Crystals of space group P3m1: minimum direct gap and effective hole mass

The table holds the minimum direct gap and effective hole mass of 14 crystals of space group P3m1. All values are my own calculations with LDA, run in FLEUR MaX-R8.1. The geometries come from an earlier relaxation with rev-vdW-DF2.

| crystal | minimum direct gap (eV) | hole mass (mₑ) |
|---|---|---|
| Zn2PbTe3 | 1.17 | 0.406 |
| PtAsF | 1.48 | 0.353 |
| WMoSe3S | 1.41 | 0.926 |
| GeBiSb3S7 | 0.30 | 0.363 |
| PtSnS4 | 1.34 | 1.037 |
| ScGe2SbS5 | 0.79 | 0.483 |
| Ca3SnBr8 | 2.37 | 2.661 |
| GeBi3SbS7 | 0.45 | 0.410 |
| Ge2BiSbTe5 | 0.38 | 0.064 |
| Ca3SnCl8 | 2.78 | 4.089 |
| GeBi3SbTe7 | 0.31 | 0.081 |
| CdPb2Br6 | 2.07 | 0.939 |
| HfSn2SeS5 | 1.04 | 0.543 |
| CdPb2I6 | 1.91 | 0.820 |

Of all entries, Ca3SnCl8 comes out with the largest effective hole mass (4.089 mₑ), while Ge2BiSbTe5 has the smallest (0.064 mₑ). I see the effective hole mass and the minimum direct gap rising together in most cases: a crystal with a larger effective hole mass usually has a larger minimum direct gap. ScGe2SbS5 does not fit this: its effective hole mass is larger than that of PtAsF (0.483 mₑ against 0.353 mₑ), yet its minimum direct gap is smaller (0.79 eV against 1.48 eV). A further exception appears when I compare PtSnS4 with CdPb2I6. PtSnS4 has the larger effective hole mass of the two, 1.037 mₑ against 0.820 mₑ, yet the minimum direct gap of PtSnS4 is smaller, with 1.34 eV against 1.91 eV for CdPb2I6. For the 4 entries that contain tin, the mean effective hole mass comes to 2.083 mₑ, compared with 0.484 mₑ for all others.